### Calculated elastic constant C12, volume per atom and shear modulus for crystals of space group R3m that contain selenium

Elastic constant C12, volume per atom and shear modulus were calculated for 9 crystals of space group R3m that contain selenium with PBE+D3(BJ) in VASP 6.6.1 and are collected below. These calculations do not show whether all of these crystals can be made. Some exist only on paper.

| crystal | C12 (GPa) | volume per atom (Å³) | shear modulus (GPa) |
|---|---|---|---|
| AsPTe2Se | 23.6 | 24.311 | 30.7 |
| BiAsTeSe2 | 26.6 | 26.635 | 27.1 |
| MoSe2 | 43.0 | 19.696 | 40.8 |
| ScAsTe2Se | 25.7 | 25.547 | 34.4 |
| Bi2TeSeS | 22.8 | 28.959 | 24.2 |
| InSbSe3 | 35.5 | 25.698 | 17.2 |
| SbAsSe3 | 26.9 | 24.194 | 28.6 |
| Sc2Te2Se | 21.4 | 26.931 | 21.6 |
| InBiTeSe2 | 34.2 | 28.348 | 14.5 |

Of all entries, Bi2TeSeS has the largest volume per atom and MoSe2 the smallest (28.959 Å³ and 19.696 Å³). Where the volume per atom is larger, the shear modulus is mostly lower. Exception: ScAsTe2Se has the larger volume per atom (25.547 Å³ vs 24.194 Å³ for SbAsSe3), but its shear modulus is higher (34.4 GPa vs 28.6 GPa). Bi2TeSeS and InSbSe3 also go against the trend: Bi2TeSeS has the larger volume per atom (28.959 Å³ vs. 25.698 Å³), but its shear modulus is higher (24.2 GPa vs. 17.2 GPa).